Listed: density of states near the Fermi level and defect formation energy of 7 point defects in crystals that contain nitrogen. All values were calculated with PBEsol in VASP 6.6.1.

| crystal | crystal structure | defect | DOS within 0.4 eV of the Fermi level (states/eV per atom) | defect formation energy (eV) |
|---|---|---|---|---|
| W2MoN3 | Amm2 | Mo-on-W antisite (site 2 of 2), cell of 30 atoms | 0.53 | -0.541 |
| Ti4CN3 | P-3m1 | C vacancy, cell of 31 atoms | 0.35 | 1.846 |
| Hf2Ti2NbN5 | Cm | Ti vacancy (site 2 of 2), cell of 29 atoms | 0.33 | 2.876 |
| Hf2Ta3NbN6 | P-6m2 | Nb-on-Hf antisite, cell of 48 atoms | 0.27 | 1.039 |
| Hf5C2N3 | R-3m | C vacancy, cell of 29 atoms | 0.26 | 1.764 |
| Ta3WN4 | P-6m2 | Ta vacancy (site 1 of 2), cell of 31 atoms | 0.23 | 1.844 |
| TaN | P-62m | N vacancy, cell of 35 atoms | 0.19 | 0.952 |

No tendency linking the defect formation energy to the density of states near the Fermi level can be made out from these values. Of all entries, the defect formation energy is highest for the Ti vacancy in Hf2Ti2NbN5, at 2.876 eV, and lowest for the Mo-on-W antisite in W2MoN3, at -0.541 eV. Neutral defects are assumed throughout. The energies are referred to exchange of atoms with the pure elements.